Listed below are 13 crystals that contain oxygen together with their formation energy and band gap. These quantities were computed with PBE, and the calculations were run in Quantum ESPRESSO 7.5. The mean atomic mass follows from the formula of each compound and is included for reference, not as a calculated result.

| crystal | formation energy (eV/atom) | mean atomic mass (u) | band gap (eV) |
|---|---|---|---|
| Ba4CdO5 (I4/mmm) | -2.158 | 74 | 1.693 |
| YTaO4 (P2/c) | -3.253 | 56 | 4.085 |
| HfTiAlCuO6 (R3) | -2.619 | 41 | 1.076 |
| Cs2AuPtO6 (Fm-3m) | -0.278 | 75 | 0.000 |
| Ga2Ge2O7 (Fd-3m) | -1.467 | 36 | 0.857 |
| SrCu3Ru4O12 (Im-3) | -1.061 | 44 | 0.000 |
| KBiO3 (cubic perovskite) | -1.057 | 59 | 0.000 |
| Hf4Te3SO20 (Pm) | -1.880 | 52 | 1.558 |
| Ba7CaHf8O24 (Pm-3m) | -3.350 | 70 | 3.681 |
| Hf3SnO8 (Pmm2) | -2.981 | 65 | 2.643 |
| W2MoO9 (P-3m1) | -2.025 | 51 | 0.357 |
| YScFe2O6 (P-3m1) | -2.342 | 34 | 0.000 |
| Zn2Al3GaO8 (Cm) | -2.221 | 29 | 2.228 |

- Of all the entries, Cs2AuPtO6 shows the highest formation energy (-0.278 eV/atom), while Ba7CaHf8O24 shows the lowest formation energy (-3.350 eV/atom).
- The formation energy and the band gap vary largely in opposite directions: a higher formation energy usually coincides with a smaller band gap.
- Hf4Te3SO20 and YScFe2O6 do not follow the tendency. The formation energy is -1.880 eV/atom for Hf4Te3SO20 and -2.342 eV/atom for YScFe2O6, so higher for Hf4Te3SO20, while the band gap of Hf4Te3SO20 (1.558 eV) is larger than that of YScFe2O6 (0.000 eV).
- The 4 crystals that contain hafnium have a mean formation energy of -2.708 eV/atom, while the remaining crystals have a mean of -1.762 eV/atom.